Each of the 16 crystals that contain molybdenum in the table has its volume per atom and degree of spin polarisation near the Fermi level from a calculation with PBE, run in the unnamed code.

| crystal | volume per atom (Å³) | degree of spin polarisation (%) |
|---|---|---|
| TaCo3Ir3Mo (Pm) | 13.47 | 13 |
| Cr2MoSn6 (C222) | 20.65 | 28 |
| Au7Mo (Im-3m) | 18.11 | 27 |
| Co3Rh3WMo (P-4m2) | 13.07 | 1 |
| NiMoSi (half-Heusler) | 14.67 | 25 |
| Fe3Mo3Sn2 (P-6m2) | 15.95 | 11 |
| Al2Fe3Mo3C2 (P-4m2) | 12.67 | 20 |
| FeMoSbP (Pm) | 15.73 | 18 |
| Co3Mo (P6_3/mmc) | 11.51 | 9 |
| CoMo (R-3m) | 13.34 | 8 |
| CoMo (P4/mmm) | 13.37 | 33 |
| Ba2FeMoO6 (Fm-3m) | 13.42 | 100 |
| FeMoAs2 (Pmn2_1) | 15.42 | 56 |
| FeMoBiP (Pm) | 17.02 | 7 |
| FeMo (P4/mmm) | 13.63 | 15 |
| MoO2 (rutile) | 11.61 | 67 |

Of all entries, Ba2FeMoO6 shows the highest degree of spin polarisation near the Fermi level and Co3Rh3WMo the lowest degree of spin polarisation near the Fermi level. The volume per atom does not follow the degree of spin polarisation near the Fermi level in any clear way within this set.